Table of lattice parameter a and Fermi velocity for crystals of space group P3m1

Using GPAW 26.7.0 and PBE+D3(BJ), we calculated the lattice parameter a and Fermi velocity of 6 crystals of space group P3m1, and the table that follows lists them for each crystal.

```
crystal   a (Å)  mean Fermi velocity (×10⁵ m/s)
BaGeAs2  4.2664                           2.276
TiTeSe   3.5733                           3.866
NbSbCl   3.1656                           4.227
Cu2PI    3.7654                           4.434
PtPI     3.7301                           5.582
PdTeSe   3.9029                           6.289
```

Of all the crystals here, BaGeAs2 has the largest lattice parameter a (4.2664 Å), while NbSbCl has the smallest (3.1656 Å). A plot of the lattice parameter a against the Fermi velocity would show the points scattered without a clear trend.